### A look at the defect formation energy and maximum shift of a host atom of point defects in crystals that contain selenium

I ran PET-MAD-S 1.6+D3(BJ) calculations in UPET for 10 point defects in crystals that contain selenium, and the table collects the resulting defect formation energy and maximum shift of a host atom.

| crystal | crystal structure | defect | defect formation energy (eV) | max. shift of a host atom (Å) |
|---|---|---|---|---|
| Bi3SbTe5Se | Cm | Bi vacancy (site 2 of 3), cell of 29 atoms | 2.02 | 0.278 |
| K2Se | antifluorite | Cu interstitial, cell of 25 atoms | 2.27 | 1.063 |
| Ga2In2Se3S | P3m1 | In interstitial, −0.5% biaxial strain in the (0001) plane, cell of 33 atoms | 1.26 | 0.364 |
| Sn3SeS5 | P3m1 | Se-on-Sn antisite (site 2 of 3), cell of 36 atoms | 2.68 | 0.014 |
| KMo3Se3 | P6_3/m | K vacancy, cell of 27 atoms | 2.82 | 0.023 |
| SnSeS | C2 | Se-on-S antisite (site 1 of 2), cell of 24 atoms | 0.24 | 0.022 |
| Sb6Te4Se4S | Cm | S interstitial, cell of 31 atoms | 0.94 | 0.840 |
| Al2SeS | R3m | Se-on-S antisite, cell of 28 atoms | 0.46 | 0.057 |
| Ga5In3Te3Se5 | P3m1 | Se vacancy (site 1 of 5), cell of 47 atoms | 3.59 | 0.836 |
| Ga4Se3S | P3m1 | Ga interstitial, cell of 33 atoms | 1.64 | 0.221 |

The maximum shift of a host atom tells me little about the defect formation energy here. The two do not seem to be related in any clear way. The largest maximum shift of a host atom in the table belongs to the Cu interstitial in K2Se, at 1.063 Å, and the smallest to the Se-on-Sn antisite in Sn3SeS5, at 0.014 Å.